Calculations with PBEsol in VASP supply the density of states near the Fermi level and work function of 9 films with (100) faces, and the table collects the results.

<table>
<tr><th>crystal</th><th>crystal structure</th><th>film</th><th>DOS within 0.2 eV of the Fermi level (states/eV per atom)</th><th>work function (eV)</th></tr>
<tr><td>TaVP2(100)</td><td>Imm2</td><td>4.8 Å</td><td>1.10</td><td>4.689</td></tr>
<tr><td>Ta3NbW(100)</td><td>–</td><td>7 Å, Nb at the surface</td><td>1.03</td><td>4.000</td></tr>
<tr><td>Nb2Mo3(100)</td><td>C2/m</td><td>19.4 Å</td><td>0.63</td><td>3.738</td></tr>
<tr><td>ZrHfN2(100)</td><td>Pmmn</td><td>4.7 Å</td><td>0.61</td><td>3.719</td></tr>
<tr><td>WAs2(100)</td><td>C2/m</td><td>15.8 Å</td><td>0.56</td><td>4.642</td></tr>
<tr><td>V3B4(100)</td><td>Immm</td><td>5.9 Å</td><td>0.53</td><td>4.679</td></tr>
<tr><td>NiB(100)</td><td>Cmcm</td><td>8.7 Å</td><td>0.40</td><td>5.037</td></tr>
<tr><td>Ti2Mo2CN3(100)</td><td>Imm2</td><td>5.7 Å</td><td>0.39</td><td>3.780</td></tr>
<tr><td>NbVO4(100)</td><td>I-4m2</td><td>5.8 Å</td><td>0.32</td><td>3.999</td></tr>
</table>

Knowing the density of states near the Fermi level of a crystal in this table tells us little about its work function, since the two are not related in any evident way. A mean work function of 3.912 eV is found for the 3 crystals that contain niobium, against 4.424 eV for all the rest.